Table of density and volume per atom for crystals of two elements

Calculations with r2SCAN+SOC in VASP 6.6.1 gave the density and volume per atom of 10 crystals of two elements shown in the table.

| crystal | structure | density (g/cm³) | volume per atom (Å³) |
|---|---|---|---|
| KBr | rock salt | 2.749 | 35.94 |
| CdTe | zinc blende | 5.648 | 35.28 |
| InSb | zinc blende | 5.569 | 35.27 |
| PbTe | rock salt | 7.966 | 34.90 |
| NaI | rock salt | 3.681 | 33.81 |
| CdSe | zinc blende | 5.487 | 28.96 |
| ZnSe | zinc blende | 5.267 | 22.76 |
| GaAs | zinc blende | 5.281 | 22.74 |
| GaP | zinc blende | 4.131 | 20.24 |
| GaN | zinc blende | 6.075 | 11.44 |

There is no evident relation between density and volume per atom among these crystals. Relation used: density = mean atomic mass / volume per atom. For mass in u and volume in Å³, the factor 1.6605 converts the result to g/cm³. Density neither rises nor falls consistently down the group in the series GaN 6.075 g/cm³, GaP 4.131 g/cm³, GaAs 5.281 g/cm³.